Calculated maximum gap near the Fermi level and maximum atomic spin moment for point defects in crystals that contain hafnium

Each of the 10 point defects in crystals that contain hafnium in the table was calculated with WC in SIESTA, and the table gives the resulting maximum gap near the Fermi level and maximum atomic spin moment. Before these calculations, all structures were relaxed with PBEsol.

| crystal | crystal structure | defect | max. gap near the Fermi level (eV) | max. spin moment of an atom (μB) |
|---|---|---|---|---|
| Hf2TiVO8 | Pm | F-doped, cell of 24 atoms | 2.52 | 1.500 |
| HfO2 | P4_2/mnm | C-doped, cell of 24 atoms | 1.21 | 1.418 |
| HfTi2VO8 | P2/m | O interstitial, cell of 25 atoms | 0.97 | 0.932 |
| ZrHfTi2O8 | C222 | Ti vacancy, cell of 35 atoms | 1.55 | 0.898 |
| ZrHfSi2O8 | I-4m2 | Si vacancy (site 1 of 2), cell of 35 atoms | 3.65 | 0.813 |
| Zr3HfO8 | Amm2 | Zr vacancy (site 1 of 2), cell of 23 atoms | 3.00 | 0.702 |
| ZrHf3O8 | Amm2 | Hf vacancy (site 1 of 2), cell of 23 atoms | 3.06 | 0.657 |
| Ba2HfTiO6 | Pmm2 | 16.7% N | 1.03 | 0.635 |
| HfTi3O8 | Cmmm | Ti vacancy (site 1 of 2), cell of 23 atoms | 2.07 | 0.526 |
| Hf3Si3N8 | R3 | Si vacancy, cell of 27 atoms | 1.36 | 0.487 |

No clear connection between maximum gap near the Fermi level and maximum atomic spin moment can be seen among these crystals. Of all the entries, the Si vacancy in ZrHfSi2O8 reaches the largest maximum gap near the Fermi level and the O interstitial in HfTi2VO8 the smallest, with 3.65 eV and 0.97 eV respectively.